For 10 crystals that contain iridium, the densities of states near the Fermi level below were calculated with PBE in SIESTA. The structures were relaxed beforehand with PBEsol. No calculation enters the mean atomic mass, which follows from the formula.

```
crystal                DOS within 0.2 eV of the Fermi level (states/eV per atom)  mean atomic mass (u)
Al3Ir (P-6m2)                                                               0.40                    68
LaIrSi3 (I4mm)                                                              0.32                    83
KMnIrAs2 (I-4m2)                                                            0.33                    87
Al3CoIr4 (P3m1)                                                             0.62                   114
CaHfZnIr (F-43m)                                                            0.55                   119
PtIrMo6 (Pm-3)                                                              1.22                   120
LiTlIr2 (P6_3/mmc)                                                          1.04                   149
CuIr2 (I4/mcm)                                                              1.38                   149
CuPtIr (half-Heusler)                                                       1.83                   150
RhIr3 (C2/m)                                                                0.97                   170
```

The density of states near the Fermi level is highest for CuPtIr (1.83 states/eV per atom) and lowest for LaIrSi3 (0.32 states/eV per atom). Where the density of states near the Fermi level is higher, the mean atomic mass is mostly higher as well. One exception: CuIr2 has a higher density of states near the Fermi level than RhIr3 (1.38 states/eV per atom against 0.97 states/eV per atom), while its mean atomic mass is lower (149 u against 170 u).